Calculated band gap and ionisation energy of films with (001) faces

The table lists the band gap and ionisation energy of 13 films with (001) faces. All values come from calculations with PBE in GPAW 26.7.0.

| crystal | crystal structure | film | band gap (eV) | ionisation energy (eV) |
|---|---|---|---|---|
| SrI2(001) | Pnma | 17.0 Å | 2.9 | 5.9 |
| NaCl(001) | rock salt | 8.4 Å | 5.0 | 6.7 |
| BaAg2SnSe4(001) | I222 | 12.9 Å | 0.6 | 4.8 |
| CsCl(001) | – | 11 Å, Cs at the surface | 4.6 | 5.8 |
| Mg2TeSe(001) | – | 12 Å, Se at the surface | 1.1 | 4.9 |
| Ge(001) | diamond | 8.6 Å, H-capped | 1.1 | 4.9 |
| HfO2(001) | rutile | 11.3 Å | 3.5 | 5.5 |
| Ca3Sn2Br10(001) | – | 11 Å, Sn at the surface | 2.9 | 6.2 |
| TaNO(001) | P2_1/c | 10.3 Å | 1.9 | 6.9 |
| ZnWO4(001) | P2/c | 5.0 Å | 3.8 | 7.8 |
| TaAlO4(001) | C2/m | 18.6 Å | 3.8 | 6.9 |
| Bi2Se3(001) | Pnma | 17.1 Å | 1.0 | 5.3 |
| AlN(001) | rock salt | 4.0 Å | 2.9 | 5.0 |

NaCl(001) shows the largest band gap in the table, at 5.0 eV, while BaAg2SnSe4(001) shows the smallest band gap, at 0.6 eV. In most pairs of crystals, the one with the larger band gap also has the higher ionisation energy. Against the trend, the ionisation energy of CsCl(001) is lower than that of TaNO(001), 5.8 eV against 6.9 eV, although its band gap is larger, 4.6 eV against 1.9 eV. A mean band gap of 0.9 eV holds for the 3 crystals that contain selenium, against 3.2 eV for the rest.